**Surface energy and mean nearest-neighbour distance of films with (311) faces**

The following table gives calculated values for the surface energy and mean nearest-neighbour distance of 9 films with (311) faces. All values come from EAM calculations performed in LAMMPS.

```
crystal,crystal structure,film,surface energy (J/m²),mean nearest-neighbour distance (Å)
Ag(311),fcc,9.8 Å,0.8,2.8448
Ru(311),fcc,11.5 Å,3.0,2.6917
CuAu3(311),Cu3Au type,4.8 Å,1.4,2.5172
Ni(311),fcc,9.4 Å,2.0,2.4477
Nb(311),bcc,5.0 Å,2.0,2.4574
Cu(311),fcc,10.8 Å,1.4,2.5123
FeNi3(311),Cu3Au type,4.2 Å,2.1,2.4026
Au(311),fcc,12.5 Å,1.0,2.7795
Al(311),fcc,6.1 Å,1.0,2.8368
```

A higher surface energy is usually accompanied by a smaller mean nearest-neighbour distance in this table. An exception is Ru(311) compared with Ni(311). Its surface energy is higher: 3.0 J/m² versus 2.0 J/m². Its mean nearest-neighbour distance is larger: 2.6917 Å versus 2.4477 Å. Of all the entries, Ag(311) shows the largest mean nearest-neighbour distance (2.8448 Å) and FeNi3(311) the smallest (2.4026 Å).